### Calculated band gap and ionisation energy of films that contain phosphorus

Calculated with optB86b-vdW in VASP, the band gap and ionisation energy of 9 films that contain phosphorus are set out below. The geometries were taken from an earlier relaxation with r2SCAN.

```
crystal	crystal structure	film	band gap (eV)	ionisation energy (eV)
InB3Sb2P2(11-20)	R3m	9.3 Å	0.383	4.90
AlInP2(100)	P-4m2	6.0 Å	0.500	5.45
AlGaPN(11-20)	P3m1	8.7 Å	0.708	5.12
In3SbAsP(010)	Cm	8.9 Å	0.888	4.99
Al2BAsP2(100)	I-4m2	3.6 Å	1.671	5.23
HgP4(010)	P2_1/c	15.6 Å	0.509	5.09
InBP2(11-20)	R3m	5.4 Å	0.161	4.38
Na3PN2O6(010)	Imm2	15.7 Å	2.364	5.45
BaZn2P2(100)	I4/mmm	7.9 Å	0.370	3.96
```

Crystals with a higher ionisation energy tend to have a larger band gap as well. One departure from the tendency involves AlInP2(100) and In3SbAsP(010). Although AlInP2(100) has the higher ionisation energy of the two, at 5.45 eV against 4.99 eV, its band gap of 0.500 eV is smaller than the 0.888 eV of In3SbAsP(010). Averaged over the 4 crystals that contain indium, the band gap is 0.483 eV. For the others the mean is 1.124 eV.